## Crystals of space group Pmmm, computed maximum atomic spin moments

The table below lists the maximum atomic spin moments of 15 crystals of space group Pmmm, calculated with LDA in SIESTA. All calculations start from geometries relaxed with PBEsol. The mean atomic mass is not a product of the calculations. It is fixed by the chemical formula. Calculations of this kind do not establish whether all of these crystals can be made, and some of them exist only on paper.

```
crystal      mean atomic mass (u)  max. spin moment of an atom (μB)
NbMnB4                         32                             1.796
NbCr5C6                        35                             1.018
SrCaZrCrO6                     37                             1.735
SrCaZrMnO6                     37                             2.554
TaNbCr4C6                      46                             1.233
Fe3CoNi8                       58                             2.799
Mn2FeCoNi12                    58                             3.032
AlCo2Rh                        62                             0.001
Fe2CoNi4Pd                     64                             2.848
MnNi5CuPt                      76                             3.006
InFe3Rh4                       87                             3.172
Fe2NiPt                        91                             2.618
FeNi2Pt                        92                             2.822
Fe3Ni5Pt4                     103                             2.930
InFe3Ir4                      131                             3.071
```

A larger maximum atomic spin moment generally goes together with a higher mean atomic mass in this table. Comparing Mn2FeCoNi12 with Fe2NiPt gives a counterexample. The maximum atomic spin moment is larger for Mn2FeCoNi12 (3.032 μB against 2.618 μB), while the mean atomic mass is lower (58 u against 91 u). Mn2FeCoNi12 and InFe3Ir4 have nearly the same maximum atomic spin moment (3.032 μB and 3.071 μB) but clearly different values of the mean atomic mass (58 u and 131 u).